The table below lists the outward shift of the neighbours, maximum shift of a host atom and defect formation energy of 9 point defects in crystals that contain arsenic, all calculated with MACE-MPA-0 in MACE 0.3.16.

| crystal | crystal structure | defect | mean outward shift of neighbours (Å) | max. shift of a host atom (Å) | defect formation energy (eV) |
|---|---|---|---|---|---|
| Al3GaSbAs2P | Pm | Ga-on-P antisite, cell of 32 atoms | 0.095 | 0.1 | 1.9 |
| NiAs | NiAs type | Ni-on-As antisite, cell of 32 atoms | 0.041 | 0.1 | 0.9 |
| In5SbAs3P | Cm | Sb-on-As antisite (site 1 of 3), cell of 30 atoms | 0.128 | 0.1 | 0.4 |
| Ga2AsN | Cm | As vacancy (site 1 of 4), cell of 31 atoms | −0.087 | 0.3 | 1.3 |
| InAs | zinc blende | As vacancy, cell of 31 atoms | −0.522 | 0.5 | 1.3 |
| AlGa4As4P | R3m | As vacancy (site 1 of 4), cell of 29 atoms | −0.379 | 0.5 | 3.1 |
| Ga4SbAs3 | R3m | Ga vacancy (site 3 of 4), cell of 31 atoms | −0.232 | 0.3 | 2.1 |
| Al6SbAs2P3 | C2 | P-on-As antisite, cell of 36 atoms | −0.068 | 0.1 | −0.3 |
| Ga3As2P | P3m1 | P-on-As antisite (site 1 of 2), −0.75% biaxial strain in the (0001) plane, cell of 24 atoms | −0.065 | 0.1 | −0.2 |

Broadly speaking, crystals whose maximum shift of a host atom is larger mostly have a higher defect formation energy too. One exception is the As vacancy in InAs against the Ga vacancy in Ga4SbAs3: the As vacancy in InAs has the larger maximum shift of a host atom (0.5 Å against 0.3 Å), yet its defect formation energy is lower, at 1.3 eV compared with 2.1 eV. The 5 crystals that contain gallium have a mean defect formation energy of 1.6 eV, compared with 0.6 eV for the rest. In this set, the P-on-As antisite in Al6SbAs2P3 has the lowest defect formation energy, at −0.3 eV, and the As vacancy in AlGa4As4P the highest defect formation energy, at 3.1 eV.